A look at surface energy and mean nearest-neighbour distance in films with (11-20) faces

What follows are the calculated surface energy and mean nearest-neighbour distance of 12 films with (11-20) faces. The method was MACE-MPA-0+D3(BJ), and the program was MACE 0.3.16.

| crystal | crystal structure | film | surface energy (J/m²) | mean nearest-neighbour distance (Å) |
|---|---|---|---|---|
| MgZnSe2(11-20) | P3m1 | 4.1 Å | 0.5 | 2.42 |
| ZrZnO3(11-20) | R3c | 10.6 Å | 1.5 | 1.99 |
| AlInP2(11-20) | R3m | 10.1 Å | 0.9 | 2.39 |
| MgZnTe2(11-20) | R3m | 4.4 Å | 0.4 | 2.63 |
| GaAlAs2(11-20) | P3m1 | 4.0 Å | 0.8 | 2.43 |
| LiNbO3(11-20) | R3c | 5.2 Å | 1.2 | 1.88 |
| Ga4CdSb4S(11-20) | R3m | 4.3 Å | 0.5 | 2.55 |
| ScGaN2(11-20) | P3m1 | 5.1 Å | 1.7 | 1.93 |
| LaAgO2(11-20) | P6_3/mmc | 9.6 Å | 1.0 | 2.13 |
| MgTiO3(11-20) | R3c | 5.1 Å | 1.6 | 1.87 |
| CsNiCl3(11-20) | P6_3/mmc | 7.1 Å | 0.3 | 2.58 |
| GaAlN2(11-20) | P3m1 | 4.7 Å | 2.3 | 1.85 |

- The surface energy spans a range from 0.3 J/m² for CsNiCl3(11-20) to 2.3 J/m² for GaAlN2(11-20).
- There is a clear tendency here. The surface energy is usually lower when the mean nearest-neighbour distance is larger.
- The tendency does not hold for ZrZnO3(11-20) and LiNbO3(11-20). Of the two, ZrZnO3(11-20) has the larger mean nearest-neighbour distance, at 1.99 Å compared with 1.88 Å. But its surface energy of 1.5 J/m² is higher than the 1.2 J/m² of LiNbO3(11-20).